Change in volume per atom and distance to the site's neighbours of point defects in crystals that contain tungsten

The table lists change in volume per atom and distance to the site's neighbours for 8 point defects in crystals that contain tungsten, all calculated with PBEsol in GPAW 26.7.0.

| crystal | crystal structure | defect | change in volume (%) | mean distance to neighbours (Å) |
|---|---|---|---|---|
| WMoC2 | Pmm2 | 25% B | 2.2 | 2.2084 |
| AlWMo2 | Heusler | 25% Hg | 1.9 | 2.7801 |
| Al4NiCuW2 | P4/mmm | 12.5% Nb | 0.7 | 2.7484 |
| VWC2 | Pmm2 | 6.25% B | 0.6 | 2.1916 |
| W2MoSi6 | C222 | Ga-doped, cell of 36 atoms | 0.5 | 2.6407 |
| NbW2Mo | P2/m | 25% Hf, +1% biaxial strain in the (001) plane | 0.5 | 2.7890 |
| TaWAs2 | Pmm2 | 25% Nb | 0.0 | 2.5814 |
| W5Mo3 | C2/m | 16.7% Re | -0.3 | 2.7180 |

Plotted against the change in volume per atom, the distance to the site's neighbours would show no clear pattern for these entries. NbW2Mo with 25% Hf has the largest distance to the site's neighbours, at 2.7890 Å. VWC2 with 6.25% B has the smallest, at 2.1916 Å.